For 9 crystals of three elements, the table gives the minimum optical phonon frequency and density. These values come from calculations with PBEsol, carried out in the unnamed plane-wave code. The mean atomic mass in the table is taken from the formula rather than from the calculations.

| crystal | structure | min. optical phonon at Γ (cm⁻¹) | density (g/cm³) | mean atomic mass (u) |
|---|---|---|---|---|
| Sc5InN6 | P-3m1 | 91.49 | 5.2 | 35.30 |
| Y3TiN4 | Cmmm | 82.91 | 6.0 | 46.33 |
| Ca4As2O | I4/mmm | 103.81 | 3.5 | 46.59 |
| TaVC2 | R3m | 118.28 | 8.6 | 63.98 |
| Nb2AsC | P6_3/mmc | 114.90 | 8.1 | 68.19 |
| Cu2IF | P3m1 | -112.22 | 6.1 | 68.25 |
| GaMo2C | R3m | 117.77 | 8.8 | 68.41 |
| Nb2VRe | P2/m | 156.94 | 11.3 | 105.74 |
| PbIF | P4/nmm | 40.20 | 7.4 | 117.70 |

If we compare the density with the mean atomic mass, we find that the two rise together for the most part. TaVC2 does not fit this tendency: its density is higher than that of Cu2IF (8.6 g/cm³ against 6.1 g/cm³), yet its mean atomic mass is lower (63.98 u against 68.25 u). Density is the mean atomic mass over the volume per atom. The atoms of Cu2IF are heavier than those of TaVC2, but the volume per atom is larger by more, 18.5 Å³ against 12.4 Å³, and so Cu2IF ends up less dense. The highest density in the table belongs to Nb2VRe, at 11.3 g/cm³, and the lowest to Ca4As2O, at 3.5 g/cm³. Where a frequency in the table carries a minus sign, it stands for an imaginary mode. Such a mode indicates that the structure, as given, is not stable.